Each row of the table belongs to one of 11 crystals that contain barium and shows its band gap, density and volume per atom, as VASP calculates them with LDA.

\begin{tabular}{lrrrr}
\hline
crystal & structure & band gap (eV) & density (g/cm³) & volume per atom (Å³) \\
\hline
BaScAg2Sb4 & P4mm & 0.000 & 7.39 & 24.861 \\
Ba2SbPO6 & Fm-3m & 1.923 & 6.78 & 12.812 \\
Ba2ScSbS6 & Fm-3m & 0.000 & 4.43 & 23.746 \\
Ba2AgAuSb2 & P-6m2 & 0.000 & 7.78 & 29.271 \\
BaHfAl2O6 & R32 & 3.214 & 7.42 & 10.426 \\
Ba2BiSbS6 & Fm-3m & 0.000 & 5.06 & 26.171 \\
BaSrTi2O6 & Cm & 1.852 & 5.79 & 11.954 \\
Ba2PbO4 & I4/mmm & 1.464 & 7.45 & 17.387 \\
BaMnSO2 & P4/mmm & 0.000 & 6.05 & 14.069 \\
Ba2FeI6 & Fm-3m & 0.395 & 6.21 & 32.424 \\
Ba2AgSbO6 & I4/m & 0.868 & 7.15 & 13.937 \\
\hline
\end{tabular}

The mean band gap is 1.554 eV among the 6 crystals that contain oxygen, compared with 0.079 eV among the others. When we move to crystals whose band gap is larger, the volume per atom mostly becomes smaller. The tendency does not hold for Ba2FeI6 and BaScAg2Sb4. Although Ba2FeI6 has a larger band gap (0.395 eV against 0.000 eV), its volume per atom is larger than that of BaScAg2Sb4 (32.424 Å³ against 24.861 Å³).

Compared with measurements, band gaps from LDA usually come out smaller. The results do not tell us whether each of these crystals can be made. Some are known only on paper.